## Table of lattice parameter b and density for crystals of space group C2/c that contain germanium

Calculations with LDA in CP2K give the lattice parameter b and density of the 7 crystals of space group C2/c that contain germanium shown in the table.

```json
[
  {"crystal": "CaGeSnO5", "b (Å)": 9.0098, "density (g/cm³)": 5.2},
  {"crystal": "Sc2Ge2O7", "b (Å)": 8.5393, "density (g/cm³)": 4.4},
  {"crystal": "TiSiGe", "b (Å)": 8.3211, "density (g/cm³)": 5.7},
  {"crystal": "Ga2Ge2O7", "b (Å)": 7.9577, "density (g/cm³)": 5.2},
  {"crystal": "Al2Ge2O7", "b (Å)": 7.6839, "density (g/cm³)": 4.2},
  {"crystal": "SiGe", "b (Å)": 6.7020, "density (g/cm³)": 4.5},
  {"crystal": "Ni5Ge3", "b (Å)": 6.5745, "density (g/cm³)": 9.2}
]
```

The lattice parameter b ranges from 6.5745 Å for Ni5Ge3 to 9.0098 Å for CaGeSnO5. Plotting the lattice parameter b against the density for these entries gives no recognizable trend. Split the table into the 4 crystals that contain oxygen and the rest. The mean lattice parameter b is 8.2977 Å for the first group and 7.1992 Å for the second.